The numbers in this table are calculated, not measured: maximum atomic spin moment, change in volume per atom and distance to the site's neighbours for 7 point defects in crystals that contain antimony, from PBEsol runs in VASP 6.6.1.

<table>
<tr><th>crystal</th><th>crystal structure</th><th>defect</th><th>max. spin moment of an atom (μB)</th><th>change in volume (%)</th><th>mean distance to neighbours (Å)</th></tr>
<tr><td>K5NaSb2O8</td><td>P2</td><td>6.25% N</td><td>0.566</td><td>1.088</td><td>2.192</td></tr>
<tr><td>Co3Ni3Sb2</td><td>P4mm</td><td>8.33% Cu</td><td>0.678</td><td>0.410</td><td>2.604</td></tr>
<tr><td>MnCuSb</td><td>I-4m2</td><td>Ge-doped, cell of 24 atoms</td><td>3.809</td><td>-1.978</td><td>2.499</td></tr>
<tr><td>DyNiSb</td><td>half-Heusler</td><td>25% Hf</td><td>4.636</td><td>-2.647</td><td>2.558</td></tr>
<tr><td>Na3Sb</td><td>Cmcm</td><td>Sn-doped, −1.2% biaxial strain in the (11-20) plane, cell of 32 atoms</td><td>0.237</td><td>0.293</td><td>3.284</td></tr>
<tr><td>BaMn2Sb2</td><td>I4/mmm</td><td>25% Mo</td><td>3.465</td><td>1.271</td><td>2.652</td></tr>
<tr><td>LaFe4Sb12</td><td>Im-3</td><td>25% Ru</td><td>0.214</td><td>1.831</td><td>2.597</td></tr>
</table>

The change in volume per atom of LaFe4Sb12 with 25% Ru is largest in the table at 1.831 %, while that of DyNiSb with 25% Hf is smallest at -2.647 %. Roughly speaking, maximum atomic spin moment runs against change in volume per atom: a larger change in volume per atom mostly goes with a smaller maximum atomic spin moment. Not every pair follows it. For BaMn2Sb2 with 25% Mo the change in volume per atom is 1.271 % and for Sn-doped Na3Sb it is 0.293 %, but the maximum atomic spin moment of BaMn2Sb2 with 25% Mo (3.465 μB) is larger than that of Sn-doped Na3Sb (0.237 μB).